# Computed density and volume per atom across crystals that contain zirconium

Calculations with PBE in VASP 6.6.1 provided the density and volume per atom of 6 crystals that contain zirconium, which are summarized in the table below. Note on the table: the mean atomic mass follows from the formula and is not an output of the calculations. With PBE, calculated volumes are usually a little larger than measured volumes, which makes the densities slightly too low.

```
crystal    structure  density (g/cm³)  volume per atom (Å³)  mean atomic mass (u)
ZrHf2    cubic Laves             10.7                  23.2                149.40
Mg2Zr3         P-3m1              4.1                  26.3                 64.46
Zr2F3           R-3m              4.8                  16.7                 47.89
MgZr2O3        P-6m2              4.8                  14.8                 42.46
ZrSi7          P-43m              2.6                  22.6                 35.98
CaZrF4         F-43m              4.6                  12.5                 34.55
```

The volume per atom ranges from 12.5 Å³ for CaZrF4 to 26.3 Å³ for Mg2Zr3. The volume per atom and the mean atomic mass tend to rise together: a larger volume per atom usually comes with a higher mean atomic mass. Not every pair follows the rule. For Mg2Zr3 the volume per atom is 26.3 Å³ and for ZrHf2 it is 23.2 Å³, yet the mean atomic mass of Mg2Zr3 (64.46 u) is lower than that of ZrHf2 (149.40 u).